**Maximum atomic spin moment, degree of spin polarisation near the Fermi level and density of states near the Fermi level of crystals that contain cobalt**

We worked through 11 crystals that contain cobalt in SIESTA, computing the maximum atomic spin moment, degree of spin polarisation near the Fermi level and density of states near the Fermi level of each with LDA, and the results went into the table below. The structures we used had already been relaxed with PBE, a different method from the one used here.

| crystal | max. spin moment of an atom (μB) | degree of spin polarisation (%) | DOS within 0.2 eV of the Fermi level (states/eV per atom) |
|---|---|---|---|
| CoNi2Cu (Cmmm) | 1.593 | 72.4 | 1.347 |
| CoNi2Cu (P4mm) | 1.607 | 64.9 | 1.131 |
| FeCoNi2 (Pmm2) | 2.518 | 62.8 | 0.962 |
| Fe2Co3Ni (P3m1) | 2.474 | 59.1 | 1.229 |
| FeCo7 (Pmm2) | 2.375 | 52.5 | 1.042 |
| Co6SiGe (P4/mmm) | 0.627 | 38.8 | 1.647 |
| CoRh (P4/mmm) | 1.663 | 24.4 | 1.323 |
| Co3Ir2 (Immm) | 1.517 | 23.6 | 1.350 |
| CoRu (Cmmm) | 1.555 | 22.7 | 1.791 |
| MnFeCo3Ni3 (P4mm) | 2.772 | 9.9 | 1.257 |
| Co2AgRu (P3m1) | 1.659 | 4.9 | 0.997 |

Of all the crystals, MnFeCo3Ni3 had the largest maximum atomic spin moment, 2.772 μB, and Co6SiGe had the smallest maximum atomic spin moment, 0.627 μB. When we lined up maximum atomic spin moment against density of states near the Fermi level, the crystals with a larger maximum atomic spin moment mostly had a lower density of states near the Fermi level, though not in every case. One exception was MnFeCo3Ni3 against Co2AgRu. MnFeCo3Ni3 had the larger maximum atomic spin moment (2.772 μB against 1.659 μB), yet its density of states near the Fermi level was higher, 1.257 states/eV per atom against 0.997 states/eV per atom. The 4 crystals that contain iron had a mean maximum atomic spin moment of 2.535 μB, compared with 1.460 μB for the others.